**Computed density and volume per atom of selected crystals with the bcc structure**

The calculations used LDA as implemented in the unnamed plane-wave code. They were carried out for 16 crystals with the bcc structure. The table gives the resulting density and volume per atom.

| crystal | density (g/cm³) | volume per atom (Å³) |
|---|---|---|
| Ta | 17.44 | 17.2 |
| In | 7.67 | 24.9 |
| Ge | 6.75 | 17.9 |
| As | 6.97 | 17.8 |
| Lu | 11.07 | 26.2 |
| Si | 3.31 | 14.1 |
| Ir | 22.26 | 14.3 |
| Ru | 12.42 | 13.5 |
| Mn | 9.00 | 10.1 |
| Ga | 6.66 | 17.4 |
| Al | 2.76 | 16.2 |
| Ni | 9.68 | 10.1 |
| Yb | 9.82 | 29.3 |
| Mg | 1.87 | 21.6 |
| Sb | 7.93 | 25.5 |
| Re | 21.37 | 14.5 |

The densities and the volumes per atom of these crystals appear unrelated. Density is the mean atomic mass divided by the volume per atom. With mass in u and volume in Å³, the quotient is multiplied by 1.6605. The result is in g/cm³. Ni and Yb are close in density, with 9.68 g/cm³ and 9.82 g/cm³. They are far apart in volume per atom, with 10.1 Å³ and 29.3 Å³. The highest density in the table belongs to Ir, with 22.26 g/cm³. The lowest belongs to Mg, with 1.87 g/cm³.